Calculated effective hole mass and formation energy of crystals of four elements

In what follows, 9 crystals of four elements are compared by their effective hole mass and formation energy, all calculated with WC in SIESTA.

```
crystal,hole mass (mₑ),formation energy (eV/atom)
Zr2HfTiO8 (I-4),1.549,-3.534
SrTi2PbO6 (P4mm),1.488,-2.923
Mg2ZnCdO4 (R3m),1.166,-2.087
In2SiGeO7 (Cm),2.056,-2.047
Ca6SbAsN2 (Fm-3m),0.170,-1.331
Ag6AsPO6 (R3),0.926,-0.665
AlGa3In2N6 (P31m),0.373,-0.653
Zn3HgSeS3 (P3m1),0.327,-0.613
AlGa6As3P4 (R3m),0.178,-0.389
```

Broadly, the effective hole mass and the formation energy move in opposite directions, with some exceptions. One exception is In2SiGeO7: its effective hole mass is larger than that of SrTi2PbO6 (2.056 mₑ against 1.488 mₑ), yet its formation energy, −2.047 eV/atom, is higher than that of SrTi2PbO6, −2.923 eV/atom. AlGa3In2N6 and Ca6SbAsN2 likewise run against the tendency, since AlGa3In2N6 combines a larger effective hole mass (0.373 mₑ versus 0.170 mₑ for Ca6SbAsN2) with a formation energy of −0.653 eV/atom, which is higher than the −1.331 eV/atom found for Ca6SbAsN2.